We computed the maximum gap near the Fermi level, defect formation energy and maximum atomic spin moment of 13 yttrium vacancies in crystals that contain oxygen with PBEsol in Quantum ESPRESSO. The values are listed below.

| crystal | crystal structure | defect | max. gap near the Fermi level (eV) | defect formation energy (eV) | max. spin moment of an atom (μB) |
|---|---|---|---|---|---|
| YAuO2 | P6_3/mmc | Y vacancy, cell of 31 atoms | 2.625 | 11.92 | 0.225 |
| LaYAl2O6 | Imm2 | Y vacancy, cell of 39 atoms | 4.248 | 12.30 | 0.251 |
| YVO4 | I4_1/amd | Y vacancy, cell of 35 atoms | 2.834 | 15.93 | 0.265 |
| YAgO2 | P6_3/mmc | Y vacancy, cell of 31 atoms | 2.369 | 12.87 | 0.271 |
| Y2O3 | Ia-3 | Y vacancy (site 1 of 2), cell of 39 atoms | 4.069 | 14.23 | 0.338 |
| YAl3O6 | R3 | Y vacancy, cell of 39 atoms | 4.724 | 12.62 | 0.406 |
| Y2TaNbO8 | C2 | Y vacancy (site 1 of 2), cell of 23 atoms | 3.468 | 14.99 | 0.418 |
| Y2SiGeO7 | Cm | Y vacancy, cell of 32 atoms | 3.892 | 14.94 | 0.420 |
| YAlO3 | Imma | Y vacancy, cell of 39 atoms | 4.534 | 12.86 | 0.446 |
| YSc3O6 | R3 | Y vacancy, cell of 39 atoms | 4.051 | 12.54 | 0.478 |
| YScO3 | R3c | Y vacancy, cell of 29 atoms | 3.897 | 13.46 | 0.492 |
| Y2VGaO7 | Cm | Y vacancy, cell of 32 atoms | 1.970 | 14.34 | 0.530 |
| Y2Mn2O7 | Fd-3m | Y vacancy, cell of 43 atoms | 0.254 | 11.22 | 2.369 |

The maximum atomic spin moment is largest for the Y vacancy in Y2Mn2O7 (2.369 μB) and smallest for the Y vacancy in YAuO2 (0.225 μB). In this table, the maximum gap near the Fermi level and the maximum atomic spin moment show no clear relation to each other. All defects are treated as neutral. Their energies are given for atoms exchanged with the pure elements.